Below are the band gap and mean nearest-neighbour distance of 14 films that contain selenium. All values come from calculations with PBEsol in Quantum ESPRESSO 7.5.

```
crystal            crystal structure                    film  band gap (eV)  mean nearest-neighbour distance (Å)
MgSe(110)                zinc blende                   6.3 Å          2.601                               2.5184
Zn3BeSeS3(11-20)                 R3m                   5.6 Å          2.166                               2.2023
Zn3Hg2SeS4(11-20)                R3m                   5.9 Å          1.797                               2.3224
Cs2Se(001)                      Pnma                  16.0 Å          1.708                               3.4605
Zn4CdSe5(100)                  I-4m2                   8.1 Å          1.644                               2.4185
ZnCd3Se4(11-20)                 P3m1                  10.5 Å          1.436                               2.5295
PtTeSe(11-20)                   P3m1                   7.8 Å          0.000                               2.5125
Pb3SeS2(001)                    Immm                  19.0 Å          0.000                               2.8619
PdSe2(100)                      Pa-3                  12.4 Å          0.000                               2.4584
CoPtSeO(11-20)                   R3m                   9.2 Å          0.000                               1.9990
PdSeS(100)                    Pca2_1                  11.5 Å          0.000                               2.2717
InMo3Se3(0001)                P6_3/m                  11.2 Å          0.000                               2.6439
Ti9Se2(010)                     Pbam                   7.7 Å          0.000                               2.6534
HfSeO(100)                         –  7 Å, Se at the surface          0.000                               2.1688
```

The largest mean nearest-neighbour distance in the table belongs to Cs2Se(001) (3.4605 Å), the smallest to CoPtSeO(11-20) (1.9990 Å). In this table, the mean nearest-neighbour distance and the band gap show no clear relation. Zn3BeSeS3(11-20) and HfSeO(100) have nearly the same mean nearest-neighbour distance (2.2023 Å and 2.1688 Å) but clearly different band gaps: 2.166 eV and 0.000 eV.